### Minimum direct gaps of crystals that contain beryllium

GPAW 26.7.0 was used with LDA to calculate minimum direct gaps. The calculations cover 15 crystals that contain beryllium. The table below gives the results. Structure relaxation was done in a separate step with r2SCAN. The column for mean atomic mass does not come from the calculations. It is derived from the formula of each crystal.

```
crystal          structure  mean atomic mass (u)  minimum direct gap (eV)
BeF2                P3_121                  15.7                     8.32
MgBeC4                Cmmm                  13.6                     2.78
BeAg2SnS4            I-42m                  59.0                     0.26
ZnBeSe2             Pmn2_1                  58.1                     2.14
Be2C          antifluorite                  10.0                     4.19
BeSe              wurtzite                  44.0                     3.93
Mg2BeCd2HgS6            Pm                  56.3                     1.44
Be3CdSeS3             Amm2                  39.3                     1.90
BeCd3SeS3              R3m                  65.2                     1.29
ZnBeSn2As4             I-4                  76.4                     0.27
BeSe           zinc blende                  44.0                     3.99
BeS            zinc blende                  20.5                     5.46
BeCd2SeS2             Imm2                  62.8                     1.32
MgBeSe2               P3m1                  47.8                     2.54
Be4S3O               P-43m                  18.5                     3.06
```

The minimum direct gap ranges from 0.26 eV for BeAg2SnS4 to 8.32 eV for BeF2. The data show an inverse tendency. A higher mean atomic mass generally comes with a smaller minimum direct gap. Compare BeSe (zinc blende) with MgBeC4. The mean atomic mass is 44.0 u for BeSe (zinc blende) and 13.6 u for MgBeC4, so it is higher for BeSe (zinc blende). The minimum direct gap is 3.99 eV for BeSe (zinc blende) and 2.78 eV for MgBeC4, which is larger for BeSe (zinc blende). Of the crystals in the table, 4 contain cadmium. Their mean minimum direct gap is 1.49 eV. For the rest the mean is 3.36 eV.